### Calculated lattice parameter b, mean nearest-neighbour distance, formation energy and density for crystals of space group Pmc2_1 that contain antimony

For 6 crystals of space group Pmc2_1 that contain antimony, the table reports the lattice parameter b, mean nearest-neighbour distance, formation energy and density. These are calculated values: the unnamed code was used with PBEsol throughout.

```
crystal     b (Å)  mean nearest-neighbour distance (Å)  formation energy (eV/atom)  density (g/cm³)
GaInSbAs    7.452                               2.5753                     -0.1240              5.6
InAlSb2     7.724                               2.7002                     -0.0848              5.0
SrLi2CdSb2  8.321                               2.9008                     -0.6644              5.0
BaNa2CdSb2  9.034                               3.1226                     -0.6196              4.9
Na2SrCdSb2  9.080                               3.0688                     -0.6194              4.7
K2SrCdSb2   9.801                               3.1589                     -0.6299              4.4
```

As a general tendency, the density is lower where the lattice parameter b is larger.